For 10 crystals that contain carbon, the volume per atom and density given here were computed at the PET-MAD-S 1.6 level using UPET. Unlike the other columns, the mean atomic mass is obtained from the formula rather than from the calculations.

| crystal | mean atomic mass (u) | volume per atom (Å³) | density (g/cm³) |
|---|---|---|---|
| TiTaC2 (P4/mmm) | 63 | 10.678 | 9.8 |
| LiCNO (R3m) | 12 | 10.782 | 1.9 |
| Ta3MoC4 (Pm-3m) | 86 | 10.906 | 13.1 |
| Ta4C3N (Fmm2) | 97 | 11.302 | 14.2 |
| ZrTaCN (R3m) | 75 | 11.787 | 10.5 |
| HfNbC (R3m) | 94 | 15.131 | 10.4 |
| Tl2BC2 (I4/mmm) | 89 | 15.416 | 9.6 |
| YNbCS (R3m) | 56 | 15.874 | 5.9 |
| Zr2GeSn2C3 (Cmm2) | 66 | 18.936 | 5.8 |
| KTi2PC (P4mm) | 36 | 22.047 | 2.7 |

Of all entries, Ta4C3N shows the highest density (14.2 g/cm³). At the other end stands LiCNO, with 1.9 g/cm³. In general, the mean atomic mass rises with the density, though not in every case. One departure concerns Ta3MoC4 and HfNbC. The density is 13.1 g/cm³ for Ta3MoC4 and 10.4 g/cm³ for HfNbC, while the mean atomic mass is 86 u and 94 u respectively, so the mean atomic mass of Ta3MoC4 is lower despite the higher density. Although the atoms of HfNbC are heavier, HfNbC is the less dense of the two because they take up more room, with a volume per atom of 15.131 Å³ against 10.906 Å³ for Ta3MoC4. Density is the mean atomic mass divided by the volume per atom, so the larger volume accounts for the difference. Averaged over the 4 crystals that contain tantalum, the density is 11.9 g/cm³. The remaining crystals average 6.0 g/cm³.